Each row holds one of 13 tin-doped crystals that contain phosphorus, together with its distance to the site's neighbours, change in volume per atom and substitution energy. The values come from PET-OMat-S calculations run in UPET 0.3.1.

| crystal | crystal structure | defect | mean distance to neighbours (Å) | change in volume (%) | substitution energy (eV) |
|---|---|---|---|---|---|
| GaIn2BiP2 | P3m1 | Sn-doped, cell of 24 atoms | 2.6902 | -1.02 | 0.1 |
| Ga2InBP4 | P3m1 | Sn-doped, cell of 32 atoms | 2.4992 | 0.07 | 0.2 |
| In6PN5 | P3m1 | Sn-doped, cell of 48 atoms | 2.1445 | 0.17 | 0.3 |
| In2AsP | R3m | Sn-doped, cell of 28 atoms | 2.6318 | 0.48 | 0.4 |
| InP | I-4m2 | Sn-doped, −0.5% biaxial strain in the (001) plane, cell of 32 atoms | 2.5598 | 0.12 | 0.5 |
| InBP2 | P-4m2 | Sn-doped, cell of 32 atoms | 2.5244 | 0.19 | 0.6 |
| AlIn2As2P | P3m1 | Sn-doped, cell of 24 atoms | 2.6136 | 0.56 | 0.6 |
| Ga2In5P7 | Imm2 | Sn-doped, cell of 28 atoms | 2.5713 | 0.45 | 0.7 |
| Al3Sb2P | Imm2 | Sn-doped, cell of 30 atoms | 2.7688 | 1.67 | 0.9 |
| Al4As3P | R3m | Sn-doped, +3% biaxial strain in the (0001) plane, cell of 32 atoms | 2.6265 | 0.67 | 1.2 |
| Al2AsP | P3m1 | Sn-doped, cell of 36 atoms | 2.5964 | 1.10 | 1.4 |
| AlGa2AsP2 | P3m1 | Sn-doped, cell of 24 atoms | 2.6133 | 2.32 | 2.2 |
| Al7As5P2 | R3m | Sn-doped, cell of 42 atoms | 2.6238 | 1.39 | 2.4 |

A larger change in volume per atom usually goes with a higher substitution energy in this table, with some exceptions. One exception is Sn-doped In2AsP: its change in volume per atom is larger than that of Sn-doped InBP2 (0.48 % against 0.19 %), yet its substitution energy is lower, at 0.4 eV against 0.6 eV. For the crystals that contain indium, 8 in number, the mean change in volume per atom is 0.13 %. The rest come to 1.43 %. At the top end of the change in volume per atom range stands Sn-doped AlGa2AsP2 with 2.32 %. The bottom end is Sn-doped GaIn2BiP2 with -1.02 %. Neutral defects only are considered here. Their energies count atoms as exchanged with the pure elements.